Calculated net spin moment per atom, density and band gap of crystals of four elements

The table below lists the net spin moment per atom, density and band gap of 8 crystals of four elements, calculated with HSE06 in the unnamed code.

```
crystal,structure,net moment per atom (μB),density (g/cm³),band gap (eV)
Mn2CdReGe2,Cccm,1.25,8.270,0.00
Mn3Cd2Re3Ge4,Cmmm,0.93,9.543,0.00
Ba2SrFe3O9,P-3m1,0.80,6.257,0.00
SrMnTeO6,P312,0.33,5.042,4.02
Sc2Zn4FeGe2,I4/mmm,0.27,5.862,0.00
Ba2TaFeO6,Fm-3m,0.50,7.600,2.89
Ba2TlRuO6,Fm-3m,0.30,7.848,1.45
Mg2ZnNiO4,Pm,0.25,4.159,2.23
```

Crystals with a larger net spin moment per atom generally have a higher density as well, although the trend is not without exceptions. The tendency does not hold for Ba2SrFe3O9 and Ba2TlRuO6. The net spin moment per atom is 0.80 μB for Ba2SrFe3O9 and 0.30 μB for Ba2TlRuO6, while the density is 6.257 g/cm³ and 7.848 g/cm³ respectively, so the density of Ba2SrFe3O9 is lower. The largest net spin moment per atom in the table belongs to Mn2CdReGe2, at 1.25 μB, and the smallest to Mg2ZnNiO4, at 0.25 μB.